Computed refractive index, effective electron mass, Young's modulus and bulk modulus for crystals of three elements

Below are 19 crystals of three elements with their refractive index, effective electron mass, Young's modulus and bulk modulus. The values come from calculations with PBE+D3(BJ), run in VASP.

\begin{tabular}{lrrrr}
\hline
crystal & long-wavelength refractive index & electron mass (mₑ) & Young's modulus (GPa) & bulk modulus (GPa) \\
\hline
YIO (P4/nmm) & 2.22 & 1.6 & 61.9 & 36.36 \\
ZrAsBr (P3m1) & 3.45 & 0.8 & 51.4 & 30.94 \\
LaIO (P4/nmm) & 2.24 & 0.8 & 57.2 & 31.96 \\
Sr2I3Br (P3m1) & 1.86 & 0.7 & 16.1 & 12.97 \\
WMo3S8 (Cm) & 3.56 & 0.6 & 111.3 & 62.50 \\
Mg2ZnCl6 (C2/m) & 1.76 & 0.5 & 32.2 & 23.47 \\
CaMgCl4 (P2/m) & 1.69 & 0.5 & 28.7 & 20.61 \\
BiSbI6 (R3) & 2.68 & 0.5 & 17.5 & 11.84 \\
MoTeSe (P6\_3mc) & 4.07 & 0.5 & 98.7 & 53.45 \\
InAgCl4 (C2/m) & 1.90 & 0.5 & 21.8 & 18.75 \\
WSeS (P6\_3mc) & 3.53 & 0.5 & 114.4 & 62.45 \\
Sb2I3Cl3 (P31m) & 2.41 & 0.5 & 15.1 & 10.87 \\
CaZnCl4 (P2/m) & 1.78 & 0.5 & 27.3 & 21.34 \\
MgCdCl4 (C2/m) & 1.78 & 0.5 & 29.1 & 22.08 \\
BeBrCl (Ima2) & 1.69 & 0.4 & 17.4 & 10.83 \\
MgCdCl4 (P2/m) & 1.78 & 0.4 & 28.8 & 22.22 \\
ZnSn3O4 (Amm2) & 2.62 & 0.4 & 51.7 & 34.79 \\
Sn3PbI8 (P-3m1) & 2.61 & 0.3 & 18.7 & 14.07 \\
TlSbO2 (P4mm) & 2.72 & 0.3 & 62.6 & 39.81 \\
\hline
\end{tabular}

WSeS has the highest Young's modulus in the table, 114.4 GPa. Sb2I3Cl3 has the lowest Young's modulus, 15.1 GPa. In general, the higher the bulk modulus, the higher the Young's modulus. Not every pair fits. For Sr2I3Br the bulk modulus is 12.97 GPa, for BiSbI6 it is 11.84 GPa, so Sr2I3Br has the higher bulk modulus. Its Young's modulus, 16.1 GPa, is still lower than that of BiSbI6, 17.5 GPa. Averaged over the 8 crystals that contain chlorine, the Young's modulus is 25.1 GPa. For the others it is 60.1 GPa.